## Computed band gap, effective hole mass and effective electron mass for a set of crystals that contain magnesium

Values of band gap, effective hole mass and effective electron mass are given for 10 crystals that contain magnesium. They were obtained from LDA calculations run in SIESTA. Structures: relaxed with PBE prior to these calculations. The column of mean atomic mass is obtained directly from the composition.

```
crystal             mean atomic mass (u)  band gap (eV)  hole mass (mₑ)  electron mass (mₑ)
BaSrMg4Bi4 (P-3m1)                   116            0.4             0.1                0.03
MgCd3HgTe5 (Imm2)                    120            0.4             0.1                0.04
Mg2Cd3HgTe6 (Cm)                     113            0.7             0.2                0.06
Mg3Cd3Te5S (P31m)                     90            1.1             0.3                0.11
Mg3Cd3TeS5 (P31m)                     58            1.5             0.4                0.16
MgZn4CdO6 (Cm)                        41            0.8             0.5                0.16
MgZnGa4O8 (F-43m)                     35            2.6             2.2                0.24
MgZnGe2O6 (Pmc2_1)                    33            2.1             2.9                0.27
Mg4NbInO8 (I-4)                       31            2.5             3.6                0.40
MgZnSi2O6 (Pmc2_1)                    24            4.4             3.7                0.36
```

A larger effective hole mass mostly goes with a lower mean atomic mass in these crystals. The 5 crystals that contain oxygen have a mean effective hole mass of 2.6 mₑ, the remaining ones 0.2 mₑ.